## The estimated Vickers hardness, elastic constant C11 and lattice parameter a of crystals of space group P-4m2

The table below gives the estimated Vickers hardness, elastic constant C11 and lattice parameter a of 12 crystals of space group P-4m2, calculated with LDA in GPAW. Do not confuse the mean atomic mass with the calculated values. It is taken from the formula.

```json
[
  {"crystal": "Ga3InSb4", "mean atomic mass (u)": 101.38, "estimated Vickers hardness (GPa)": 4.22, "C11 (GPa)": 93.51, "a (Å)": 4.348},
  {"crystal": "InAlSb2", "mean atomic mass (u)": 96.33, "estimated Vickers hardness (GPa)": 3.98, "C11 (GPa)": 93.57, "a (Å)": 4.426},
  {"crystal": "In2SbP", "mean atomic mass (u)": 95.59, "estimated Vickers hardness (GPa)": 4.01, "C11 (GPa)": 98.44, "a (Å)": 4.327},
  {"crystal": "InBSb2", "mean atomic mass (u)": 92.29, "estimated Vickers hardness (GPa)": 4.56, "C11 (GPa)": 102.26, "a (Å)": 4.007},
  {"crystal": "Al2SbAs", "mean atomic mass (u)": 62.66, "estimated Vickers hardness (GPa)": 5.28, "C11 (GPa)": 118.63, "a (Å)": 4.149},
  {"crystal": "Si5Sn3", "mean atomic mass (u)": 62.07, "estimated Vickers hardness (GPa)": 6.48, "C11 (GPa)": 133.82, "a (Å)": 4.101},
  {"crystal": "Ga2AsP", "mean atomic mass (u)": 61.34, "estimated Vickers hardness (GPa)": 7.34, "C11 (GPa)": 157.95, "a (Å)": 3.915},
  {"crystal": "Ge3C", "mean atomic mass (u)": 57.48, "estimated Vickers hardness (GPa)": 10.33, "C11 (GPa)": 192.13, "a (Å)": 3.566},
  {"crystal": "InBP2", "mean atomic mass (u)": 46.89, "estimated Vickers hardness (GPa)": 8.71, "C11 (GPa)": 183.69, "a (Å)": 3.528},
  {"crystal": "Al2AsP", "mean atomic mass (u)": 39.96, "estimated Vickers hardness (GPa)": 6.67, "C11 (GPa)": 151.07, "a (Å)": 3.917},
  {"crystal": "GaAlP2", "mean atomic mass (u)": 39.66, "estimated Vickers hardness (GPa)": 7.52, "C11 (GPa)": 167.42, "a (Å)": 3.846},
  {"crystal": "GaBP2", "mean atomic mass (u)": 35.62, "estimated Vickers hardness (GPa)": 12.66, "C11 (GPa)": 240.52, "a (Å)": 3.459}
]
```

If we sort the table by elastic constant C11, GaBP2 comes out on top with 240.52 GPa and Ga3InSb4 at the bottom with 93.51 GPa. A higher elastic constant C11 usually goes with a higher estimated Vickers hardness in this table. This is a tendency, and it has exceptions. A counterexample is InAlSb2, which has a higher elastic constant C11 than Ga3InSb4 (93.57 GPa against 93.51 GPa) and still an estimated Vickers hardness that is lower (3.98 GPa against 4.22 GPa). If we split the table, the 5 crystals that contain antimony average 101.28 GPa in elastic constant C11, and the rest average 175.23 GPa.